The table lists the density of states near the Fermi level, maximum shift of a host atom and outward shift of the neighbours of 9 point defects in crystals that contain aluminium, calculated with PBEsol in VASP.

| crystal | crystal structure | defect | DOS within 0.4 eV of the Fermi level (states/eV per atom) | max. shift of a host atom (Å) | mean outward shift of neighbours (Å) |
|---|---|---|---|---|---|
| Al3Ru2 | I4/mmm | Al-on-Ru antisite, cell of 25 atoms | 0.31 | 0.14 | 0.035 |
| AlGa2Sb2P | P3m1 | Sb vacancy (next to 3 Al and 1 Ga), cell of 23 atoms | 0.16 | 0.47 | -0.268 |
| AlPtMo6 | Pm-3 | Al-on-Pt antisite, cell of 32 atoms | 0.67 | 0.01 | -0.007 |
| AlBSb2 | R3m | Sb vacancy (next to 3 Al and 1 B), cell of 27 atoms | 0.19 | 0.66 | -0.435 |
| Al4Ni3Pt | P4/mmm | Pt-on-Al antisite (13-fold site), cell of 32 atoms | 0.45 | 0.16 | 0.055 |
| TiAlCo2 | P4/mmm | Al-on-Ti antisite, cell of 32 atoms | 0.67 | 0.04 | -0.004 |
| Al2CuPt | P4/mmm | Cu-on-Pt antisite, cell of 32 atoms | 0.25 | 0.07 | -0.018 |
| Ti2AlN | P6_3/mmc | N vacancy, cell of 31 atoms | 0.55 | 0.06 | 0.055 |
| Sc2ZnAl | Heusler | Zn-on-Al antisite, cell of 32 atoms | 0.66 | 0.03 | -0.034 |

A larger maximum shift of a host atom generally goes with a lower density of states near the Fermi level, although not in every case. The Pt-on-Al antisite in Al4Ni3Pt and the Cu-on-Pt antisite in Al2CuPt run against this tendency. The Pt-on-Al antisite in Al4Ni3Pt has the larger maximum shift of a host atom of the two (0.16 Å against 0.07 Å), yet its density of states near the Fermi level is higher (0.45 states/eV per atom against 0.25 states/eV per atom). The Sb vacancy in AlBSb2 shows the largest maximum shift of a host atom, 0.66 Å. At the other end, the Al-on-Pt antisite in AlPtMo6 has the smallest maximum shift of a host atom, 0.01 Å.